The values in the table were obtained from SevenNet-l3i5 calculations in SevenNet and cover the density and volume per atom of 7 crystals that contain ytterbium. The mean atomic mass was taken from the chemical formula and was not calculated.

| crystal | mean atomic mass (u) | density (g/cm³) | volume per atom (Å³) |
|---|---|---|---|
| YbZrWO6 (P4mm) | 60 | 7.1 | 14.118 |
| YbMg2BiSb (P3m1) | 110 | 6.2 | 29.650 |
| YbTiWO6 (P4mm) | 56 | 7.1 | 13.070 |
| YbPdBi (half-Heusler) | 163 | 10.4 | 25.909 |
| YbNiSb (half-Heusler) | 118 | 9.1 | 21.617 |
| YbWSnO6 (P4mm) | 64 | 7.6 | 13.845 |
| NaYbS2 (R-3m) | 65 | 4.6 | 23.316 |

Of the crystals in the table, YbMg2BiSb had the largest volume per atom, at 29.650 Å³, and YbTiWO6 the smallest volume per atom, at 13.070 Å³. Crystals with a larger volume per atom mostly had a higher mean atomic mass as well. The tendency did not hold for YbZrWO6 and YbWSnO6. Although the volume per atom of YbZrWO6 was larger (14.118 Å³, compared with 13.845 Å³), its mean atomic mass came out lower (60 u, compared with 64 u). Splitting the table gave a mean volume per atom of 13.678 Å³ for the 3 crystals that contain oxygen and of 25.123 Å³ for the rest.